Shear modulus and minimum optical phonon frequency of crystals of space group Imm2

The following table gives shear modulus and minimum optical phonon frequency for 14 crystals of space group Imm2, as calculated by the unnamed code at the PBEsol level.

| crystal | shear modulus (GPa) | min. optical phonon at Γ (cm⁻¹) |
|---|---|---|
| ZnCdHgTe3 | 17 | 25.6 |
| ZnCdHgSe3 | 18 | 26.7 |
| AlGa4Bi5 | 20 | 30.7 |
| ZnCdHgS3 | 21 | 32.1 |
| In2BSb3 | 28 | 32.4 |
| GaIn2Sb3 | 23 | 39.4 |
| Sr2Ca2Bi2O | 26 | 48.8 |
| Sr2Ca2Sb2O | 29 | 63.3 |
| Ga5As4P | 45 | 63.8 |
| Ga2InAsP2 | 41 | 64.6 |
| Sr2Ca2As2O | 34 | 69.4 |
| Ga3As2P | 46 | 75.8 |
| ZrHf2CN2 | 182 | 136.1 |
| TaNbAsP | 111 | 157.9 |

The data show a general tendency for minimum optical phonon frequency to increase as shear modulus increases. One exception: shear modulus is 45 GPa for Ga5As4P and 34 GPa for Sr2Ca2As2O, while minimum optical phonon frequency is 63.8 cm⁻¹ for Ga5As4P and 69.4 cm⁻¹ for Sr2Ca2As2O, so the minimum optical phonon frequency of Ga5As4P is lower despite its higher shear modulus. Shear modulus decreases at every step down the group in the series Sr2Ca2As2O 34 GPa, Sr2Ca2Sb2O 29 GPa, Sr2Ca2Bi2O 26 GPa.